This covers 13 crystals of four elements. For each one the table gives minimum optical phonon frequency and Young's modulus, calculated with SevenNet-l3i5 in SevenNet 0.13.0.

\begin{tabular}{lrrr}
\hline
crystal & structure & min. optical phonon at Γ (cm⁻¹) & Young's modulus (GPa) \\
\hline
Li2Zn2AgAu & P-6m2 & -36 & 33.8 \\
Mg3Cd2Te3Se2 & Cm & 33 & 35.0 \\
Ga2In3Sb3As2 & Cm & 36 & 45.8 \\
Lu2Zn4CoPb4 & Pmm2 & 27 & 47.7 \\
BaSrCuP2 & Cmc2\_1 & 50 & 52.6 \\
PdPtSiGe & Pm & 35 & 80.7 \\
Ga4In4As3P5 & Cm & 66 & 87.4 \\
Zr2Hf2TiS10 & R-3m & 16 & 115.2 \\
Li2Al3AuO6 & C2/m & 85 & 129.0 \\
TiNbAl2Co8 & P3m1 & 62 & 149.9 \\
Mg2HfGeO6 & R3 & 145 & 197.2 \\
MgZnAl4O8 & F-43m & 194 & 242.6 \\
CoWMoB2 & Cmmm & 98 & 298.0 \\
\hline
\end{tabular}

Minimum optical phonon frequency and Young's modulus tend to go together. Where the minimum optical phonon frequency is higher, the Young's modulus is usually higher too. It doesn't hold for every pair. Ga2In3Sb3As2 has a minimum optical phonon frequency of 36 cm⁻¹ and Zr2Hf2TiS10 one of 16 cm⁻¹. Still, the Young's modulus of Ga2In3Sb3As2 (45.8 GPa) is lower than that of Zr2Hf2TiS10 (115.2 GPa). Group the crystals by whether they contain oxygen. The 3 that do have a mean minimum optical phonon frequency of 141 cm⁻¹. The others come to 39 cm⁻¹. In the phonon table, a negative frequency stands for an imaginary one. It means the structure is not stable in this form. These calculations do not show whether all of these crystals can be made. Some exist only on paper.